The maximum zone-centre phonon frequency without LO shift, elastic constant C13 and elastic constant C33 shown here were calculated for 13 crystals that contain tantalum with the unnamed plane-wave code at the PBEsol level.

| crystal | max. phonon at Γ, no LO shift (cm⁻¹) | C13 (GPa) | C33 (GPa) |
|---|---|---|---|
| TaCo2Ir (P4/mmm) | 246.4 | 202.1 | 446 |
| TaNbMoP3 (P-6) | 396.0 | 172.4 | 437 |
| TaWMoP3 (R3) | 410.4 | 179.8 | 487 |
| TaNbMoP3 (P3m1) | 420.2 | 169.1 | 445 |
| Ta2Al3Rh (P6_3/mmc) | 534.6 | 127.7 | 336 |
| Ta2Al3Pt (P6_3/mmc) | 543.4 | 121.6 | 372 |
| Ta2Al3Co (R-3m) | 552.0 | 113.5 | 353 |
| Ta2WN3 (P-6m2) | 586.8 | 227.7 | 767 |
| Ta3NbC2 (P3m1) | 661.0 | 144.5 | 502 |
| Cs2TaNbO6 (P4/mmm) | 667.0 | 96.0 | 369 |
| BaSrTa2O6 (P4/mmm) | 667.0 | 95.7 | 400 |
| TiTaC (R3m) | 690.8 | 119.1 | 312 |
| Sr3TaAl3Si2O14 (P321) | 976.2 | 74.2 | 205 |

In general, the elastic constant C13 decreases as the maximum zone-centre phonon frequency without LO shift increases, though not in every case. The trend does not always hold. Ta2WN3 has a higher maximum zone-centre phonon frequency without LO shift than TaNbMoP3 (P3m1) (586.8 cm⁻¹ against 420.2 cm⁻¹), yet its elastic constant C13 is higher: 227.7 GPa compared with 169.1 GPa.

Averaged over the 3 crystals that contain oxygen, the maximum zone-centre phonon frequency without LO shift is 770.1 cm⁻¹. For the remaining crystals it is 504.2 cm⁻¹. At 976.2 cm⁻¹, the maximum zone-centre phonon frequency without LO shift of Sr3TaAl3Si2O14 is the highest in the table. At 246.4 cm⁻¹, that of TaCo2Ir is the lowest.